## Crystals of space group P4/mmm that contain chlorine: density, elastic constant C12, lattice parameter a and formation energy from calculation

SevenNet calculations at the SevenNet-0 level supplied the density, elastic constant C12, lattice parameter a and formation energy of the 7 crystals of space group P4/mmm that contain chlorine collected here.

| crystal | density (g/cm³) | C12 (GPa) | a (Å) | formation energy (eV/atom) |
|---|---|---|---|---|
| Y2ScClO4 | 4.1 | 67 | 3.836 | -3.1568 |
| TbY2ClO4 | 5.2 | 64 | 3.921 | -3.2770 |
| LuY2ClO4 | 5.6 | 64 | 3.875 | -3.2801 |
| DyY2ClO4 | 5.3 | 63 | 3.913 | -3.2798 |
| SmY2ClO4 | 5.0 | 61 | 3.949 | -3.2525 |
| NdY2ClO4 | 4.9 | 60 | 3.969 | -3.2328 |
| NaAuCl2 | 5.5 | 30 | 4.070 | -0.9407 |

NaAuCl2 has the lowest elastic constant C12 in the set, 30 GPa, while that of Y2ScClO4 is the highest, at 67 GPa. Crystals with a larger lattice parameter a tend to have a lower elastic constant C12. The rule does not hold for every pair. TbY2ClO4 has a larger lattice parameter a than DyY2ClO4 (3.921 Å against 3.913 Å), yet a higher elastic constant C12 (64 GPa against 63 GPa).

A calculation can describe a crystal without showing that it can be made. Some of the crystals here exist only on paper.